Crystals of space group Cm: computed formation energy and effective hole mass

The following table holds the formation energy and effective hole mass of 16 crystals of space group Cm. All values come from calculations with PBE in Quantum ESPRESSO.

```
crystal      formation energy (eV/atom)  hole mass (mₑ)
AlGaO3                          −2.3721            3.70
La4S5O                          −2.3677            0.73
Al2GaInSiO8                     −2.3035            2.95
MgZn2O3                         −1.8111            0.72
HfSiN2O                         −1.7758            1.45
ZrSiN2O                         −1.7188            1.39
TiSiN2O                         −1.7026            1.39
LiMn2N2F2                       −1.2585            6.16
SiGeN2O                         −1.0746            2.86
ZrHf2SiSe8                      −0.9086            1.46
AlGa5N6                         −0.6108            0.45
MgZn3Te4                        −0.5620            0.26
ZnCd3Te2Se2                     −0.5370            0.13
Al4SbAsP2                       −0.4314            0.25
Y2In3BP6                        −0.3835            0.37
GeSnTeS                         −0.2378            0.16
```

Sorting by formation energy, we find that the effective hole mass mostly falls as the formation energy rises. A comparison of LiMn2N2F2 and La4S5O runs against this tendency. LiMn2N2F2 has the higher formation energy of the two (−1.2585 eV/atom against −2.3677 eV/atom), while its effective hole mass (6.16 mₑ) is larger than that of La4S5O (0.73 mₑ). AlGaO3 and La4S5O have nearly the same formation energy (−2.3721 eV/atom and −2.3677 eV/atom), but clearly different values of the effective hole mass (3.70 mₑ and 0.73 mₑ).